Each row of the table corresponds to one of 15 crystals of space group Pm-3m and gives its band gap and effective electron mass. The values were calculated with r2SCAN using VASP.

| crystal | band gap (eV) | electron mass (mₑ) |
|---|---|---|
| Ca3SbN | 0.7 | 0.21 |
| Na3AgO | 0.6 | 0.23 |
| Mg8SiGe3 | 0.4 | 0.24 |
| BaMg3O4 | 0.8 | 0.27 |
| K3TeF | 3.1 | 0.29 |
| K3SeF | 2.9 | 0.31 |
| NaLi3I4 | 4.9 | 0.32 |
| Li12BiSb3 | 0.9 | 0.32 |
| K3SF | 3.1 | 0.35 |
| Al3InN4 | 2.7 | 0.36 |
| Li4I3Cl | 4.9 | 0.40 |
| Li3BrO | 5.2 | 0.40 |
| Li8Te3O | 2.0 | 0.40 |
| Ca3PCl3 | 2.2 | 0.46 |
| CsK3F4 | 5.7 | 0.52 |

A larger effective electron mass mostly goes together with a larger band gap in this set, with some exceptions. Set against NaLi3I4, Ca3PCl3 breaks the pattern: with 0.46 mₑ its effective electron mass is larger than the 0.32 mₑ of NaLi3I4, but with 2.2 eV its band gap is smaller than the 4.9 eV of NaLi3I4. The effective electron mass decreases throughout the series K3SF 0.35 mₑ, K3SeF 0.31 mₑ, K3TeF 0.29 mₑ, in which only one element changes, going down its group.